# Results on band gap and mean nearest-neighbour distance for crystals of space group C2/c

This report covers 8 crystals of space group C2/c. Their band gap and mean nearest-neighbour distance were obtained from PBE calculations carried out in Quantum ESPRESSO 7.5 and are given in the following table.

\begin{tabular}{lrr}
\hline
crystal & band gap (eV) & mean nearest-neighbour distance (Å) \\
\hline
Cu2Te & 0.3 & 2.51 \\
LiAuS2 & 0.3 & 2.40 \\
Zn3Sb2O8 & 1.5 & 1.91 \\
Zn3As2O8 & 2.4 & 1.77 \\
ScNbO4 & 3.3 & 1.94 \\
Zn3P2O8 & 3.5 & 1.64 \\
NaMgBO3 & 3.6 & 1.69 \\
MgP2O6 & 5.6 & 1.58 \\
\hline
\end{tabular}

The table shows a tendency for the band gap to decrease as the mean nearest-neighbour distance increases, though not without exceptions. This does not hold for ScNbO4 and Zn3Sb2O8. The mean nearest-neighbour distance is 1.94 Å for ScNbO4 and 1.91 Å for Zn3Sb2O8, while the band gap is 3.3 eV and 1.5 eV, so the band gap of ScNbO4 is larger. For the series Zn3P2O8 3.5 eV, Zn3As2O8 2.4 eV, Zn3Sb2O8 1.5 eV, which changes one element down a group, the band gap diminishes at each step without interruption.

With PBE, calculated band gaps usually fall below the measured values.